Computed maximum gap near the Fermi level and substitution energy of point defects in crystals that contain tin

This table holds maximum gap near the Fermi level and substitution energy of 8 point defects in crystals that contain tin. None of it is measured. I calculated everything with PBE+D3(BJ) in Quantum ESPRESSO 7.5.

```
crystal     crystal structure                      defect  max. gap near the Fermi level (eV)  substitution energy (eV)
Sn4Se3S5                 P3m1  Al-doped, cell of 36 atoms                                 0.4                      -0.5
Sn2Se3S                  P2/m  Br-doped, cell of 24 atoms                                 0.4                      -0.4
SnSeS                    P3m1  Cl-doped, cell of 24 atoms                                 0.2                      -0.4
Sn3SeS5                  P3m1  Cl-doped, cell of 36 atoms                                 0.5                      -0.3
SnS2                   P6_3mc  Cl-doped, cell of 24 atoms                                 1.0                      -0.2
SnPb2I4Br2               P3m1  Cl-doped, cell of 36 atoms                                 2.1                      -0.2
Sn2SeS3                  P3m1   I-doped, cell of 24 atoms                                 0.6                       0.3
BaSnF4                 P4/nmm  Ga-doped, cell of 24 atoms                                 1.4                       1.1
```

A larger maximum gap near the Fermi level tends to go with a higher substitution energy, though not in every case. One exception: Al-doped Sn4Se3S5 has a larger maximum gap near the Fermi level than Cl-doped SnSeS, 0.4 eV against 0.2 eV, but its substitution energy is lower, -0.5 eV against -0.4 eV.

The 5 crystals that contain selenium have a mean substitution energy of -0.3 eV. The others average 0.2 eV. The substitution energy is highest for Ga-doped BaSnF4, with 1.1 eV, and lowest for Al-doped Sn4Se3S5, with -0.5 eV. Defect energies are for neutral defects, with atoms exchanged with the pure elements.